With CP2K 2026.2, the volume per atom and shear modulus were computed at the PBE level for 9 crystals of space group P6_3/mmc, which are collected in the following table.

<table>
<tr><th>crystal</th><th>volume per atom (Å³)</th><th>shear modulus (GPa)</th></tr>
<tr><td>C</td><td>5.7</td><td>528.9</td></tr>
<tr><td>AlN</td><td>9.9</td><td>124.2</td></tr>
<tr><td>Ti2AlN</td><td>13.2</td><td>119.2</td></tr>
<tr><td>HfC</td><td>14.6</td><td>76.1</td></tr>
<tr><td>ScN</td><td>13.5</td><td>70.1</td></tr>
<tr><td>LaMoGe3</td><td>20.4</td><td>64.6</td></tr>
<tr><td>Cu</td><td>12.2</td><td>47.9</td></tr>
<tr><td>Al</td><td>16.5</td><td>27.9</td></tr>
<tr><td>YP</td><td>28.0</td><td>20.4</td></tr>
</table>

In general, a larger volume per atom goes with a lower shear modulus in this table, although the relation does not hold for every pair. One deviation is found for HfC and Cu. The volume per atom is 14.6 Å³ for HfC and 12.2 Å³ for Cu, while the shear modulus is 76.1 GPa and 47.9 GPa, so the shear modulus of HfC is higher despite its larger volume per atom. The highest shear modulus in the table is found for C (528.9 GPa), the lowest for YP (20.4 GPa).